The table below lists the bulk modulus, shear modulus and maximum zone-centre phonon frequency without LO shift of 11 crystals of space group Imm2, calculated with PBE in CP2K.

\begin{tabular}{lrrr}
\hline
crystal & bulk modulus (GPa) & shear modulus (GPa) & max. phonon at Γ, no LO shift (cm⁻¹) \\
\hline
SiC & 182 & 135.50 & 880.5 \\
AlGaInN3 & 157 & 83.93 & 668.4 \\
TaNbN2 & 326 & 245.67 & 580.9 \\
TaNbP2 & 196 & 117.09 & 392.0 \\
Si2Ge3Sn & 61 & 45.61 & 385.2 \\
Al3Sb2As & 54 & 32.83 & 335.1 \\
Cd2HgSeS2 & 50 & 15.84 & 263.5 \\
Ge9Pb & 53 & 35.93 & 263.3 \\
GaIn2Sb2As & 42 & 23.08 & 220.2 \\
Ge3Sn3Pb4 & 33 & 15.89 & 204.0 \\
GeSn3Pb2 & 32 & 17.05 & 180.2 \\
\hline
\end{tabular}

Crystals with a higher maximum zone-centre phonon frequency without LO shift mostly had a higher bulk modulus as well, though not in every case. Comparing SiC with TaNbN2 gave an exception. SiC had a higher maximum zone-centre phonon frequency without LO shift, 880.5 cm⁻¹ against 580.9 cm⁻¹, and still a bulk modulus that was lower, 182 GPa against 326 GPa.

AlGaInN3 and TaNbP2 also went against the trend: AlGaInN3 had the higher maximum zone-centre phonon frequency without LO shift (668.4 cm⁻¹ against 392.0 cm⁻¹), yet its bulk modulus was lower than that of TaNbP2 (157 GPa against 196 GPa). TaNbP2 and Si2Ge3Sn had nearly the same maximum zone-centre phonon frequency without LO shift (392.0 cm⁻¹ and 385.2 cm⁻¹) but clearly different bulk moduli (196 GPa and 61 GPa). The calculations did not establish that every crystal here can be made. Several are so far only on paper.